**Crystals that contain scandium: elastic constant C11, effective electron mass, elastic constant C13 and Poisson's ratio**

For 18 crystals that contain scandium, elastic constant C11, effective electron mass, elastic constant C13 and Poisson's ratio were calculated with PBEsol in the unnamed code, and the table gives the results. Some of these crystals exist only on paper, and calculations like these do not tell whether all of them can be made.

| crystal | structure | C11 (GPa) | electron mass (mₑ) | C13 (GPa) | Poisson's ratio |
|---|---|---|---|---|---|
| Sc3AgAs2Se2 | P-4m2 | 72.43 | 1.33 | 53.54 | 0.45 |
| ScAgSe2 | I-42d | 60.16 | 0.95 | 53.52 | 0.44 |
| Sc2CuAgS4 | I-4 | 78.27 | 0.88 | 69.92 | 0.44 |
| ScGaCu2S4 | I-42m | 101.67 | 0.84 | 71.64 | 0.41 |
| LaSc2S4I | P4/mmm | 88.95 | 0.76 | 34.11 | 0.38 |
| ScAgO2 | R-3m | 211.86 | 0.59 | 90.60 | 0.37 |
| CuScO2 | R-3m | 218.34 | 0.64 | 109.01 | 0.36 |
| ScAuC | P6_3mc | 219.72 | 0.53 | 96.05 | 0.32 |
| Sc3InO6 | R3 | 309.37 | 0.58 | 119.01 | 0.31 |
| YSc2Ga2N5 | R-3m | 377.51 | 0.39 | 102.12 | 0.31 |
| Sc2Se3 | P-3m1 | 94.49 | 0.57 | 6.20 | 0.31 |
| KMgScN2 | P-4m2 | 126.77 | 0.40 | 9.78 | 0.30 |
| Sc2AlGaO6 | P-6m2 | 316.52 | 0.54 | 143.50 | 0.30 |
| ScAl3O6 | R3 | 410.09 | 2.44 | 115.08 | 0.27 |
| YSc3Al4In4N12 | P3m1 | 380.57 | 0.53 | 99.53 | 0.26 |
| ScAlInN3 | P-3m1 | 407.87 | 0.52 | 97.19 | 0.24 |
| YSc2InN4 | I-4m2 | 337.71 | 0.28 | 113.89 | 0.23 |
| Sc4InN5 | R-3m | 416.65 | 0.36 | 100.76 | 0.22 |

As a rule, though not in every case, the crystals with a higher Poisson's ratio also have a larger effective electron mass. The tendency fails for ScAgO2 and ScAl3O6: Poisson's ratio 0.37 against 0.27, effective electron mass 0.59 mₑ against 2.44 mₑ. The crystal with the higher Poisson's ratio, ScAgO2, has the smaller effective electron mass. The tendency likewise fails for YSc2Ga2N5 against YSc3Al4In4N12: a higher Poisson's ratio (0.31 against 0.26) goes with a smaller effective electron mass (0.39 mₑ against 0.53 mₑ). The largest effective electron mass is that of ScAl3O6, at 2.44 mₑ, and the smallest is that of YSc2InN4, at 0.28 mₑ.